We calculate the minimum direct gaps of 11 crystals of space group Cmc2_1 with PBE0@PBE, using GPAW 26.7.0, and collect the results below. The structures are relaxed with PBEsol first and then used as they are. Unlike the other columns, the mean atomic mass follows from the formula rather than from the calculations.

```
crystal   mean atomic mass (u)  minimum direct gap (eV)
AlB2N3                   15.10                     6.55
Si2N2O                   20.04                     7.26
InB2N3                   29.74                     2.78
K2S3                     34.88                     3.11
HfSi2C3                  45.12                     1.44
BaZnF4                   46.45                     8.08
RbYCdAs2                 87.33                     2.04
Ba2PbP2                 108.76                     1.67
ZnCd2Te3                112.17                     2.32
Cs2Te3                  129.72                     1.57
Ba2PbSb2                145.08                     1.33
```

Crystals with a higher mean atomic mass mostly have a smaller minimum direct gap. ZnCd2Te3 and HfSi2C3 go the other way. ZnCd2Te3 has the higher mean atomic mass, 112.17 u against 45.12 u, and still its minimum direct gap is larger, 2.32 eV against 1.44 eV. BaZnF4 also breaks the pattern. It has the higher mean atomic mass (46.45 u against 29.74 u for InB2N3), yet its minimum direct gap is larger (8.08 eV against 2.78 eV). At 8.08 eV, the minimum direct gap of BaZnF4 is the largest in the set. Ba2PbSb2 has the smallest, 1.33 eV.